Survey of density of states near the Fermi level and net spin moment per atom across crystals that contain cobalt

This table gives the density of states near the Fermi level and net spin moment per atom of 14 crystals that contain cobalt. The values are results of calculations with rSCAN in VASP 6.6.1. Before these calculations, all structures were relaxed with PBE. Unlike the other columns, the mean atomic mass requires no calculation. The formula determines it.

```json
[
  {"crystal": "Fe3Co2Pt", "structure": "Cmmm", "DOS within 0.2 eV of the Fermi level (states/eV per atom)": 0.69, "mean atomic mass (u)": 80.1, "net moment per atom (μB)": 2.2},
  {"crystal": "MnFeCo2Ni4", "structure": "Pmm2", "DOS within 0.2 eV of the Fermi level (states/eV per atom)": 0.66, "mean atomic mass (u)": 57.9, "net moment per atom (μB)": 1.6},
  {"crystal": "FeCoPt2", "structure": "Cmmm", "DOS within 0.2 eV of the Fermi level (states/eV per atom)": 0.64, "mean atomic mass (u)": 126.2, "net moment per atom (μB)": 1.5},
  {"crystal": "FeCoPd2", "structure": "Cmmm", "DOS within 0.2 eV of the Fermi level (states/eV per atom)": 0.69, "mean atomic mass (u)": 81.9, "net moment per atom (μB)": 1.5},
  {"crystal": "Co4PdPt", "structure": "R-3m", "DOS within 0.2 eV of the Fermi level (states/eV per atom)": 0.94, "mean atomic mass (u)": 89.5, "net moment per atom (μB)": 1.4},
  {"crystal": "Co2NiPt", "structure": "I4/mmm", "DOS within 0.2 eV of the Fermi level (states/eV per atom)": 0.77, "mean atomic mass (u)": 92.9, "net moment per atom (μB)": 1.3},
  {"crystal": "Co2NiAg", "structure": "P4/mmm", "DOS within 0.2 eV of the Fermi level (states/eV per atom)": 1.00, "mean atomic mass (u)": 71.1, "net moment per atom (μB)": 1.1},
  {"crystal": "MnGaCo2", "structure": "Heusler", "DOS within 0.2 eV of the Fermi level (states/eV per atom)": 0.70, "mean atomic mass (u)": 60.6, "net moment per atom (μB)": 1.1},
  {"crystal": "CoNi2Pd", "structure": "P-6m2", "DOS within 0.2 eV of the Fermi level (states/eV per atom)": 1.08, "mean atomic mass (u)": 70.7, "net moment per atom (μB)": 0.9},
  {"crystal": "Co3InN", "structure": "Pm-3m", "DOS within 0.2 eV of the Fermi level (states/eV per atom)": 0.35, "mean atomic mass (u)": 61.1, "net moment per atom (μB)": 0.7},
  {"crystal": "Na2CoNiO4", "structure": "P-3m1", "DOS within 0.2 eV of the Fermi level (states/eV per atom)": 0.88, "mean atomic mass (u)": 28.5, "net moment per atom (μB)": 0.5},
  {"crystal": "MnCoB8", "structure": "P2/m", "DOS within 0.2 eV of the Fermi level (states/eV per atom)": 0.20, "mean atomic mass (u)": 20.0, "net moment per atom (μB)": 0.2},
  {"crystal": "CrCoCl2F2", "structure": "Cmmm", "DOS within 0.2 eV of the Fermi level (states/eV per atom)": 0.64, "mean atomic mass (u)": 36.6, "net moment per atom (μB)": 0.2},
  {"crystal": "RbKCo2F6", "structure": "Fm-3m", "DOS within 0.2 eV of the Fermi level (states/eV per atom)": 1.54, "mean atomic mass (u)": 35.6, "net moment per atom (μB)": 0.0}
]
```

A trend is visible. Crystals with a higher mean atomic mass mostly show a larger net spin moment per atom. Not every pair follows this. Co2NiPt has a mean atomic mass of 92.9 u, and MnFeCo2Ni4 one of 57.9 u. The net spin moment per atom of Co2NiPt is smaller, however, at 1.3 μB compared with 1.6 μB. Another exception appears when FeCoPt2 is compared with Fe3Co2Pt. FeCoPt2 has a higher mean atomic mass (126.2 u against 80.1 u). Its net spin moment per atom is still smaller (1.5 μB against 2.2 μB).